**Calculated elastic constant C13, mean nearest-neighbour distance and elastic constant C44 for crystals that contain zirconium**

The table below gives the elastic constant C13, mean nearest-neighbour distance and elastic constant C44 of 16 crystals that contain zirconium, calculated with PET-OMat-S in UPET.

```
crystal     structure  C13 (GPa)  mean nearest-neighbour distance (Å)  C44 (GPa)
ZrWN2             P-6      149.0                               2.1136     154.22
ZrAl2Cu        P4/nmm       70.2                               2.7319      55.80
ZrWSe4         P4/mmm       48.2                               2.7577       8.15
ZrMoN2           R-3m      187.9                               2.2215     184.72
Zr2ZnPd        P4/mmm      109.0                               2.8955      41.92
ZrMoN2           P312      187.0                               2.2306     164.64
ZrRu2N3         P-3m1      188.9                               2.1400     154.52
BaZrP2O8        P-3m1       27.9                               1.7073      37.29
Zr2Ta3           R-3m      112.9                               2.9118      13.05
ZrAl2W3C2        P3m1      140.1                               2.3136     119.37
Zr3SiC4        P6_3mc       95.2                               2.0041      79.31
ZrMn2Ru4Mo       R-3m      141.7                               2.6359      61.11
ZrBrCl         P4/nmm       14.7                               2.8480      29.69
SrZrPd2Bi2        R3m       36.5                               2.8102      25.47
ZrPd7As2       I4/mmm      124.8                               2.6176      54.10
ZrN         NiAs type      113.7                               2.3005     112.60
```

- You will see that elastic constant C44 and elastic constant C13 tend to rise together: where the elastic constant C44 is higher, the elastic constant C13 is mostly higher as well.
- A counterexample is ZrAl2Cu, which has a higher elastic constant C44 than Zr2Ta3 (55.80 GPa against 13.05 GPa) and still an elastic constant C13 that is lower (70.2 GPa against 112.9 GPa).
- The highest elastic constant C44 in the table belongs to ZrMoN2 (R-3m), at 184.72 GPa, and the lowest to ZrWSe4, at 8.15 GPa.

Keep in mind that such calculations say nothing about whether every one of these crystals can actually be made, and some are known only on paper.